Lattice parameter c and lattice thermal conductivity at 300 K of crystals of space group P4/nmm

Here are the lattice parameter c and lattice thermal conductivity at 300 K for 16 crystals of space group P4/nmm. All values were calculated with PBEsol, using GPAW 26.7.0.

```
crystal  c (Å)  lattice thermal conductivity at 300 K (W/(m K))
KLiS     6.913                                              3.4
CaClF    6.751                                              3.3
NaLiTe   7.305                                              2.4
CsLiTe   8.188                                              1.2
LiBeAs   6.182                                             10.1
KLiTe    7.646                                              2.3
LiBeP    5.991                                             10.4
RbCaAs   7.850                                              1.5
CsKS     8.176                                              0.7
KCdP     7.695                                              2.7
NaZnAs   7.045                                              2.6
RbLiS    7.195                                              2.4
NaMgAs   7.128                                              2.3
RbNaS    7.539                                              1.5
KNaTe    8.253                                              1.4
CsCdP    8.566                                              2.4
```

Of all the crystals here, LiBeP has the highest lattice thermal conductivity at 300 K (10.4 W/(m K)), while CsKS has the lowest (0.7 W/(m K)). Looking down the columns, the crystals with the larger lattice parameter c usually have the lower lattice thermal conductivity at 300 K.

This does not hold for KCdP and NaMgAs. Although KCdP has a larger lattice parameter c, 7.695 Å against 7.128 Å, its lattice thermal conductivity at 300 K of 2.7 W/(m K) is higher than the 2.3 W/(m K) of NaMgAs. Of CsCdP and RbNaS, CsCdP has the larger lattice parameter c, 8.566 Å to 7.539 Å, and still its lattice thermal conductivity at 300 K (2.4 W/(m K)) is higher than that of RbNaS (1.5 W/(m K)). So this pair breaks the tendency too. The 7 crystals that contain lithium have a mean lattice thermal conductivity at 300 K of 4.6 W/(m K), the others one of 2.0 W/(m K).